We calculated the electron affinity, minimum direct gap and ionisation energy of 8 films with (001) faces with rev-vdW-DF2 in CP2K. The table collects the results. The calculations use structures previously relaxed with PBEsol.

\begin{tabular}{lrrrrr}
\hline
crystal & crystal structure & film & electron affinity (eV) & minimum direct gap (eV) & ionisation energy (eV) \\
\hline
TaInSe2S2(001) & P2\_1/c & 12.7 Å & 5.66 & 0.457 & 5.9 \\
LiAgF4(001) & P2\_1/c & 12.1 Å & 8.43 & 0.593 & 9.0 \\
GaInO3(001) & C2/m & 17.7 Å & 6.18 & 0.604 & 6.8 \\
ScAlN2(001) & I4\_1/amd & 4.2 Å & 2.80 & 1.049 & 3.9 \\
Sc4InN5(001) & I4/m & 6.8 Å & 2.96 & 1.213 & 4.2 \\
TaNO(001) & C2/m & 6.4 Å & 4.29 & 2.006 & 6.2 \\
BaO(001) & rock salt & 16.8 Å & 1.46 & 2.019 & 3.4 \\
SiO2(001) & P4\_12\_12 & 7.0 Å & 4.35 & 3.933 & 8.3 \\
\hline
\end{tabular}

Crystals with a larger electron affinity tend to have a higher ionisation energy. Compared with TaNO(001), TaInSe2S2(001) has the larger electron affinity (5.66 eV against 4.29 eV), yet its ionisation energy is lower, at 5.9 eV against 6.2 eV. For the 3 crystals that contain nitrogen, the mean electron affinity is 3.35 eV, compared with 5.22 eV for the rest. The electron affinity ranges from 1.46 eV for BaO(001) to 8.43 eV for LiAgF4(001).